Results for crystals that contain aluminium: longitudinal speed of sound and transverse speed of sound

Below are longitudinal speed of sound and transverse speed of sound for 13 crystals that contain aluminium. All numbers come from our own GFN1-xTB calculations in tblite.

| crystal | structure | longitudinal speed of sound (km/s) | transverse speed of sound (km/s) |
|---|---|---|---|
| Al5GaAs5P | Pmm2 | 5.3 | 2.80 |
| Al3Ga5As4P4 | Cm | 5.1 | 2.86 |
| AlGa6As5P2 | Cm | 4.7 | 2.58 |
| Al8As7P | Pmm2 | 5.4 | 2.79 |
| AlGa4SbAs4 | I-4m2 | 4.3 | 2.31 |
| Al6AsP5 | C222 | 6.8 | 3.80 |
| AlGa2In3P6 | Cm | 5.3 | 2.81 |
| AlGa5As4P2 | P1 | 4.7 | 2.60 |
| AlGa2As3 | Pm | 4.5 | 2.39 |
| Al3Ga2InAs5P | Cm | 4.7 | 2.42 |
| Al2Ga3As4P | R3m | 4.8 | 2.65 |
| Al4AsP3 | Pmm2 | 6.6 | 3.67 |
| Al2GaIn2P5 | R3m | 5.6 | 2.96 |

We see a general tendency for a higher longitudinal speed of sound to go with a higher transverse speed of sound. Compare Al8As7P with Al3Ga5As4P4: the longitudinal speed of sound of Al8As7P is higher (5.4 km/s against 5.1 km/s), and still its transverse speed of sound is lower, at 2.79 km/s against 2.86 km/s.

Mean transverse speed of sound: 2.64 km/s for the 10 crystals that contain gallium, 3.42 km/s for all others. The transverse speed of sound spans from 2.31 km/s for AlGa4SbAs4 to 3.80 km/s for Al6AsP5.